Crystals of three elements compared by basal-plane Drude plasma energy and c-axis product of resistivity and mean free path

Using Quantum ESPRESSO 7.5 with PBE, basal-plane Drude plasma energy and c-axis product of resistivity and mean free path were calculated for 18 crystals of three elements. The table gives the results. Mean atomic masses come from the formulas, not from the calculations.

| crystal | structure | mean atomic mass (u) | basal-plane Drude plasma energy (eV) | c-axis product of resistivity and mean free path (×10⁻¹⁶ Ω m²) |
|---|---|---|---|---|
| TaMoN | P3m1 | 96.97 | 6.2 | 6.04 |
| ZrTiN2 | P4/mmm | 41.78 | 7.6 | 6.35 |
| Be2AlNi3 | P-3m1 | 36.85 | 6.4 | 6.54 |
| ZrHfN2 | P4/mmm | 74.43 | 8.9 | 6.70 |
| NiIrRu2 | P3m1 | 113.26 | 6.8 | 6.75 |
| ZrHfN2 | P-6m2 | 74.43 | 3.4 | 6.80 |
| WMoN2 | P3m1 | 76.95 | 4.4 | 7.30 |
| ZrNbC2 | R-3m | 52.04 | 5.3 | 9.99 |
| Hf2CN | R-3m | 95.75 | 6.9 | 10.97 |
| HfMoN2 | P-6m2 | 75.61 | 4.1 | 11.87 |
| FeNi2Rh | P3m1 | 69.04 | 5.8 | 13.43 |
| TaSiC2 | P-4m2 | 58.26 | 5.0 | 14.49 |
| NbVN2 | P3m1 | 42.97 | 3.2 | 15.84 |
| Al2PN | R-3m | 24.74 | 6.1 | 20.37 |
| ZrHfC2 | P4/mmm | 73.43 | 3.1 | 28.60 |
| ZrHfC2 | R-3m | 73.43 | 3.3 | 29.20 |
| ZrHfGe2 | P4/mmm | 103.74 | 2.6 | 36.47 |
| TaInO2 | P-6m2 | 81.94 | 5.4 | 127.40 |

Between TaMoN (6.04 ×10⁻¹⁶ Ω m²) and TaInO2 (127.40 ×10⁻¹⁶ Ω m²) lies the whole spread of c-axis product of resistivity and mean free path in this table. Broadly, where the c-axis product of resistivity and mean free path is larger, the basal-plane Drude plasma energy is lower. Compare Al2PN with ZrHfN2 (P-6m2). The c-axis product of resistivity and mean free path of Al2PN is 20.37 ×10⁻¹⁶ Ω m², that of ZrHfN2 (P-6m2) 6.80 ×10⁻¹⁶ Ω m², and yet the basal-plane Drude plasma energy of Al2PN (6.1 eV) is higher than that of ZrHfN2 (P-6m2) (3.4 eV). TaInO2 is a further exception: its c-axis product of resistivity and mean free path of 127.40 ×10⁻¹⁶ Ω m² is larger than the 15.84 ×10⁻¹⁶ Ω m² of NbVN2, yet its basal-plane Drude plasma energy, 5.4 eV, is higher than that of NbVN2 (3.2 eV). For NiIrRu2 the c-axis product of resistivity and mean free path is 6.75 ×10⁻¹⁶ Ω m² and for ZrHfN2 (P-6m2) it is 6.80 ×10⁻¹⁶ Ω m², nearly equal. The basal-plane Drude plasma energy, however, is 6.8 eV for NiIrRu2 and 3.4 eV for ZrHfN2 (P-6m2). The 3 crystals that contain tantalum have a mean c-axis product of resistivity and mean free path of 49.31 ×10⁻¹⁶ Ω m². The others average 14.48 ×10⁻¹⁶ Ω m².